All change in volume per atom, substitution energy and distance to the site's neighbours values in the following table come from PET-OMat-S calculations in UPET. The table covers 10 bismuth-doped crystals.

<table>
<tr><th>crystal</th><th>crystal structure</th><th>defect</th><th>change in volume (%)</th><th>substitution energy (eV)</th><th>mean distance to neighbours (Å)</th></tr>
<tr><td>Si2SnO6</td><td>C2</td><td>Bi-doped, cell of 36 atoms</td><td>1.631</td><td>2.32</td><td>2.15</td></tr>
<tr><td>HfNbCN</td><td>R3m</td><td>Bi-doped, cell of 28 atoms</td><td>3.547</td><td>5.81</td><td>2.43</td></tr>
<tr><td>CoNi2S4</td><td>spinel</td><td>Bi-doped, cell of 28 atoms</td><td>8.870</td><td>2.29</td><td>2.59</td></tr>
<tr><td>Zn3SeS2</td><td>P3m1</td><td>Bi-doped, cell of 48 atoms</td><td>1.340</td><td>2.96</td><td>2.64</td></tr>
<tr><td>SiGe</td><td>R3m</td><td>Bi-doped, cell of 30 atoms</td><td>2.526</td><td>1.49</td><td>2.68</td></tr>
<tr><td>Cu2HgSiTe4</td><td>I-42m</td><td>Bi-doped, cell of 32 atoms</td><td>0.541</td><td>0.99</td><td>2.71</td></tr>
<tr><td>Pb5Se3S2</td><td>C2/m</td><td>Bi-doped, cell of 30 atoms</td><td>0.052</td><td>0.68</td><td>2.95</td></tr>
<tr><td>Ge2TeSe</td><td>R3m</td><td>Bi-doped, cell of 28 atoms</td><td>0.632</td><td>1.00</td><td>3.01</td></tr>
<tr><td>Pb6Te5Se</td><td>P-3m1</td><td>Bi-doped, cell of 36 atoms</td><td>0.263</td><td>0.70</td><td>3.12</td></tr>
<tr><td>In</td><td>bcc</td><td>Bi-doped, cell of 32 atoms</td><td>1.121</td><td>-0.07</td><td>3.38</td></tr>
</table>

The substitution energy ranges from -0.07 eV for Bi-doped In up to 5.81 eV for Bi-doped HfNbCN. A higher substitution energy tends to come with a smaller distance to the site's neighbours here, although the pattern is not strict. Among the exceptions I count Bi-doped HfNbCN and Bi-doped Si2SnO6. Here the crystal with the higher substitution energy, Bi-doped HfNbCN (5.81 eV against 2.32 eV), has the larger distance to the site's neighbours (2.43 Å against 2.15 Å).

The defects are neutral, and their energies are given for atoms exchanged with the pure elements.